The volume per atom, density and band gap of crystals that contain tellurium

We consider here 13 crystals that contain tellurium, whose volume per atom, density and band gap were computed with HISS in the unnamed code and are listed in the table that follows.

| crystal | volume per atom (Å³) | density (g/cm³) | band gap (eV) |
|---|---|---|---|
| NaZn2AlTe4 (I-42m) | 31.052 | 4.62 | 2.49 |
| YCuTe2 (I-42d) | 33.655 | 5.03 | 2.35 |
| Be4CdTe5 (I-4m2) | 24.471 | 5.34 | 2.73 |
| Ga2CuAgTe2SeS (P1) | 25.079 | 5.60 | 1.79 |
| Ga2CuAgTe2Se2 (C2) | 25.983 | 5.78 | 1.67 |
| GaInTe2 (I4/mcm) | 30.628 | 5.96 | 0.30 |
| Al2GaCd3Bi3Te3 (Cm) | 32.956 | 6.18 | 0.55 |
| GaCdBiTe (R3m) | 32.944 | 6.54 | 0.00 |
| TiTe (WC type) | 20.442 | 7.13 | 0.00 |
| NiTeSe (P3m1) | 20.491 | 7.17 | 0.00 |
| Pb2TeS (Pmmm) | 30.313 | 7.86 | 0.72 |
| PdTeSe (P3m1) | 21.947 | 7.89 | 0.00 |
| Pb6Te3SeS2 (Pmmm) | 30.813 | 7.94 | 0.67 |

The density is highest for Pb6Te3SeS2, with 7.94 g/cm³, and lowest for NaZn2AlTe4, with 4.62 g/cm³. There is a general tendency for the density to be lower in those crystals whose band gap is larger. The tendency does not hold for Pb6Te3SeS2 and GaCdBiTe. Although the band gap of Pb6Te3SeS2 is larger (0.67 eV as against 0.00 eV), its density of 7.94 g/cm³ is higher than the 6.54 g/cm³ of GaCdBiTe. Another case of this kind concerns Pb2TeS and GaInTe2. Although the band gap of Pb2TeS is larger (0.72 eV, as opposed to 0.30 eV for GaInTe2), its density is higher, namely 7.86 g/cm³ against 5.96 g/cm³. If one separates the 3 crystals that contain copper from the others, the mean density is 5.47 g/cm³ in the first group and 6.66 g/cm³ in the second.